The band gap and lattice parameter c of 10 crystals of space group I-42d that contain sulfur were computed with PBEsol. VASP was used for all runs, and the table shows the results.

| crystal | band gap (eV) | c (Å) |
|---|---|---|
| WS2 | 0.00 | 9.4280 |
| LiBS2 | 2.23 | 8.0502 |
| CuBiS2 | 0.00 | 11.1314 |
| Zn2SeS | 1.62 | 10.9870 |
| LiYS2 | 2.83 | 12.1570 |
| TiS2 | 1.36 | 9.9564 |
| ZrS2 | 1.89 | 10.6356 |
| GaAuS2 | 0.00 | 10.6504 |
| TlCuS2 | 0.00 | 11.1862 |
| LiInS2 | 2.18 | 11.1599 |

LiYS2 has the largest lattice parameter c in the table, 12.1570 Å. LiBS2 has the smallest, 8.0502 Å. The band gap does not follow the lattice parameter c in any clear way here. The lattice parameter c of ZrS2 is 10.6356 Å, close to the 10.6504 Å of GaAuS2. The band gap, however, is 1.89 eV for ZrS2 and 0.00 eV for GaAuS2.